### Basal-plane Drude plasma energy and formation energy of crystals of three elements

For 11 crystals of three elements I ran r2SCAN calculations in the unnamed plane-wave code to get the basal-plane Drude plasma energy and formation energy. The values are in the table.

```
crystal	basal-plane Drude plasma energy (eV)	formation energy (eV/atom)
HfTi2C3 (I4/mmm)	3.11	-1.02
Nb3CN2 (I4/mmm)	9.31	-0.99
LaRu2Si2 (I4/mmm)	3.36	-0.95
AlRh2W (P4/mmm)	5.39	-0.64
Pt2SiGe (P4mm)	4.70	-0.47
MoSiGe (P4/nmm)	2.01	-0.27
HfW2C3 (P-3m1)	5.79	-0.27
CuAgSn (R-3m)	7.17	0.11
InAg2Ge (P4/mmm)	8.40	0.16
WMoGe (P3m1)	4.21	0.40
WGeC2 (P3m1)	3.85	0.55
```

The basal-plane Drude plasma energy does not follow the formation energy in any obvious way here. I get the lowest basal-plane Drude plasma energy for MoSiGe (2.01 eV) and the highest basal-plane Drude plasma energy for Nb3CN2 (9.31 eV). Mean basal-plane Drude plasma energy: 3.36 eV over the 3 crystals that contain silicon, 5.90 eV over all others.